Results for films with (001) faces: surface energy and mean nearest-neighbour distance

Calculations with MACE-MPA-0, run in MACE, provide the surface energy and mean nearest-neighbour distance of the 15 films with (001) faces below.

```
crystal      crystal structure    film  surface energy (J/m²)  mean nearest-neighbour distance (Å)
SiO2(001)             P4_2/mnm   4.0 Å                  2.745                               1.6721
NbInO4(001)               P2/c  10.4 Å                  1.062                               1.9672
LuNbO4(001)               P2_1  16.0 Å                  1.942                               2.0305
CoS2(001)                 Pa-3  10.8 Å                  0.434                               2.1835
NaLaO2(001)           I4_1/amd  14.2 Å                  0.511                               2.4102
Pd4Se(001)             P-42_1c   5.6 Å                  0.987                               2.4135
PdSe2(001)                Pa-3  12.7 Å                  0.194                               2.4690
Ni(001)                    fcc   8.7 Å                  3.281                               2.4719
VNi2(001)                 Immm  11.3 Å                  2.640                               2.5050
Al3Ru2(001)             I4/mmm   7.1 Å                  1.454                               2.5332
Ni3Bi4(001)               C2/m   5.4 Å                  0.236                               2.6628
TiPt(001)                 Pmma  19.3 Å                  1.692                               2.7131
WMo2(001)                 Fmmm  20.0 Å                  2.866                               2.7217
TiAl2(001)            I4_1/amd  18.1 Å                  1.669                               2.7340
AuSn4(001)                Ccce  12.9 Å                  0.391                               2.8423
```

In these crystals, the mean nearest-neighbour distance does not follow the surface energy in any clear way. AuSn4(001) shows the largest mean nearest-neighbour distance in the table, at 2.8423 Å, while SiO2(001) shows the smallest mean nearest-neighbour distance, at 1.6721 Å.